**Crystals of three elements: density of states near the Fermi level, density and volume per atom**

We calculate the density of states near the Fermi level, density and volume per atom of 21 crystals of three elements with LDA, using GPAW 26.7.0, and collect the results below. We take the mean atomic mass from the formula. It is not a calculation result.

| crystal | structure | DOS within 0.2 eV of the Fermi level (states/eV per atom) | mean atomic mass (u) | density (g/cm³) | volume per atom (Å³) |
|---|---|---|---|---|---|
| Hf3Ag3Sn2 | P4mm | 0.32 | 137.1 | 12.07 | 18.86 |
| TaNbN2 | P-6m2 | 0.09 | 75.5 | 12.05 | 10.40 |
| NiPtSi | half-Heusler | 0.57 | 94.0 | 11.22 | 13.91 |
| HfNbC2 | P4/mmm | 0.29 | 73.9 | 10.81 | 11.34 |
| HfGeN2 | P4/mmm | 0.37 | 69.8 | 10.24 | 11.32 |
| HfAlNi2 | Heusler | 0.69 | 80.7 | 10.11 | 13.25 |
| ZnNiCu2 | P4/mmm | 0.26 | 62.8 | 9.48 | 10.99 |
| PtSeS | P-6m2 | 0.55 | 102.0 | 9.32 | 18.19 |
| HfCo2Si2 | I4/mmm | 0.50 | 70.5 | 9.20 | 12.73 |
| Pt3SnS4 | Pmmm | 0.18 | 104.0 | 8.84 | 19.55 |
| Mn3GaN | Pm-3m | 0.67 | 49.7 | 8.18 | 10.09 |
| Al3NiRh2 | P-3m1 | 0.61 | 57.6 | 7.63 | 12.54 |
| SrPd2P2 | I4/mmm | 0.36 | 72.5 | 7.16 | 16.80 |
| Ti2MnCr | Heusler | 1.59 | 50.7 | 6.66 | 12.62 |
| TiAlNi2 | Heusler | 0.83 | 48.1 | 6.65 | 12.00 |
| ScNi2Si2 | I4/mmm | 0.68 | 43.7 | 5.50 | 13.20 |
| Ti4Si3Ge | Cmmm | 0.57 | 43.5 | 5.11 | 14.15 |
| CaNi2Si2 | I4/mmm | 0.56 | 42.7 | 4.89 | 14.51 |
| ZrTi3Si4 | Pm | 0.30 | 43.4 | 4.83 | 14.92 |
| Ti2FeS4 | C2/m | 0.52 | 40.0 | 4.65 | 14.27 |
| RbLi4La | P6/mmm | 0.87 | 42.0 | 2.11 | 33.03 |

In general, where the density is higher, the mean atomic mass is higher too. One exception is HfNbC2 compared with Pt3SnS4. Its density is higher (10.81 g/cm³ against 8.84 g/cm³), while its mean atomic mass is lower (73.9 u against 104.0 u).

Although Pt3SnS4 has heavier atoms than HfNbC2, it has the lower density. The volume per atom explains this fully: 19.55 Å³ for Pt3SnS4 against 11.34 Å³ for HfNbC2. Density equals mean atomic mass over volume per atom, so the larger volume outweighs the heavier atoms. Splitting the table, the 5 crystals that contain hafnium give a mean density of 10.49 g/cm³, the remaining ones 7.14 g/cm³. The density hardly separates ZnNiCu2 (9.48 g/cm³) from PtSeS (9.32 g/cm³), while the mean atomic mass does: 62.8 u against 102.0 u. Hf3Ag3Sn2 tops the table in density with 12.07 g/cm³. RbLi4La sits at the bottom with 2.11 g/cm³.